For 11 crystals of space group P4/mmm, the maximum zone-centre phonon frequency without LO shift, bulk modulus and Drude plasma energy were calculated with PBEsol, using VASP 6.6.1. The values are given in the table below.

| crystal | max. phonon at Γ, no LO shift (cm⁻¹) | bulk modulus (GPa) | Drude plasma energy (eV) |
|---|---|---|---|
| Al3RhIr2 | 429.2 | 236.6 | 4.239 |
| TiNiSi4 | 395.3 | 148.9 | 4.090 |
| Al2RhMo | 394.8 | 193.6 | 6.256 |
| Al3Ni2Ru | 378.5 | 184.5 | 5.247 |
| Ti3Ru2Mo | 348.2 | 217.1 | 5.574 |
| AlMo3 | 347.1 | 225.0 | 4.836 |
| Co3Cu | 268.5 | 216.9 | 6.229 |
| InNi2Cu | 249.5 | 164.1 | 4.475 |
| PdRu | 215.5 | 272.7 | 7.945 |
| In4NiPd | 186.1 | 92.1 | 7.330 |
| InAuSn2 | 127.9 | 69.3 | 8.736 |

As a rule, the crystals with the higher Drude plasma energy are those with the lower maximum zone-centre phonon frequency without LO shift. An exception is found in Al2RhMo and InNi2Cu: Al2RhMo has the higher Drude plasma energy of the two (6.256 eV against 4.475 eV), yet its maximum zone-centre phonon frequency without LO shift is higher than that of InNi2Cu (394.8 cm⁻¹ against 249.5 cm⁻¹). Al2RhMo and Co3Cu have nearly the same Drude plasma energy (6.256 eV and 6.229 eV), but clearly different values of the maximum zone-centre phonon frequency without LO shift (394.8 cm⁻¹ and 268.5 cm⁻¹). In this set, the maximum zone-centre phonon frequency without LO shift is highest for Al3RhIr2 and lowest for InAuSn2, with values of 429.2 cm⁻¹ and 127.9 cm⁻¹. For the 3 crystals that contain indium, the mean maximum zone-centre phonon frequency without LO shift is 187.8 cm⁻¹. For the remaining crystals it is 347.1 cm⁻¹.